We list 12 crystals of two elements in the table below. Each row shows the density, bulk modulus, Debye temperature and linear thermal expansion coefficient at 300 K of one crystal. These values were computed with PBEsol in Quantum ESPRESSO.

\begin{tabular}{lrrrrr}
\hline
crystal & structure & density (g/cm³) & bulk modulus (GPa) & elastic Debye temperature (K) & linear thermal expansion at 300 K (×10⁻⁶/K) \\
\hline
Al2Ru & Fddd & 6.27 & 180 & 579.19 & 8.1 \\
Nb3Ir & Pm-3n & 11.74 & 240 & 395.58 & 5.4 \\
ZrOs & CsCl type & 13.65 & 226 & 363.77 & 5.5 \\
NiAs & NiAs type & 7.95 & 156 & 356.97 & 11.7 \\
Ca2Si & Pnma & 2.26 & 38 & 353.14 & 15.3 \\
InP & rock salt & 5.94 & 86 & 312.82 & 16.1 \\
Zr3Au & Pm-3n & 9.67 & 130 & 303.47 & 8.7 \\
Li3Ag & Cu3Au type & 3.28 & 27 & 255.10 & 34.9 \\
InP & P4\_2/mnm & 4.53 & 62 & 247.63 & 3.8 \\
SnTe & rock salt & 6.60 & 48 & 228.67 & 18.1 \\
BaZn & R-3m & 5.31 & 25 & 186.75 & 19.4 \\
GePb & zinc blende & 7.36 & 42 & 163.65 & 6.2 \\
\hline
\end{tabular}

Where the linear thermal expansion coefficient at 300 K is larger, the bulk modulus is usually lower. Compare Al2Ru with InP (P4_2/mnm). The linear thermal expansion coefficient at 300 K is larger for Al2Ru (8.1 ×10⁻⁶/K against 3.8 ×10⁻⁶/K). The bulk modulus is higher for Al2Ru (180 GPa against 62 GPa). This runs against the tendency.